I calculated the maximum zone-centre phonon frequency without LO shift and lattice parameter b of 7 crystals of space group Pmma with HSE06 in the unnamed code and list the results in the table below.

<table>
<tr><th>crystal</th><th>max. phonon at Γ, no LO shift (cm⁻¹)</th><th>b (Å)</th></tr>
<tr><td>NiMo</td><td>253.4</td><td>2.5861</td></tr>
<tr><td>VPt</td><td>253.1</td><td>2.6605</td></tr>
<tr><td>PtMo</td><td>229.8</td><td>2.7122</td></tr>
<tr><td>IrMo</td><td>226.0</td><td>2.7404</td></tr>
<tr><td>TiPd</td><td>245.2</td><td>2.7616</td></tr>
<tr><td>RuMo</td><td>206.1</td><td>2.8085</td></tr>
<tr><td>TiIr</td><td>273.6</td><td>2.9072</td></tr>
</table>

At the upper end of the maximum zone-centre phonon frequency without LO shift values lies TiIr with 273.6 cm⁻¹. At the lower end lies RuMo with 206.1 cm⁻¹. No consistent trend links the lattice parameter b to the maximum zone-centre phonon frequency without LO shift among these crystals.